Calculated density and mean nearest-neighbour distance for crystals that contain scandium

Calculated values of density and mean nearest-neighbour distance for 9 crystals that contain scandium follow. Method: SevenNet-l3i5+D3(BJ), program: SevenNet. Unlike the other columns, mean atomic mass follows directly from the formula.

```
crystal     structure  density (g/cm³)  mean nearest-neighbour distance (Å)  mean atomic mass (u)
ScAlO3             R3              4.0                               1.9323                    24
ScAl2InN4          Pm              4.5                               1.9409                    34
ScTaO4           P2/c              6.8                               1.9610                    48
Sc3GaN4         P-3m1              4.3                               2.0951                    33
ScBiO3           Pnma              7.7                               2.1482                    60
NaScSn2O6      P4/mmm              5.2                               2.1543                    40
YSc4N5           Immm              4.7                               2.2349                    34
BaScIO2          Cmcm              4.7                               2.4700                    68
La2ScAlSe6     P4/mmm              5.6                               2.6542                    82
```

A larger mean nearest-neighbour distance tends to go with a higher mean atomic mass in this set. YSc4N5 and ScTaO4 go against this: YSc4N5 has the larger mean nearest-neighbour distance (2.2349 Å against 1.9610 Å), yet its mean atomic mass is lower, 34 u against 48 u. Of all entries, La2ScAlSe6 reaches the largest mean nearest-neighbour distance (2.6542 Å), while ScAlO3 has the smallest (1.9323 Å).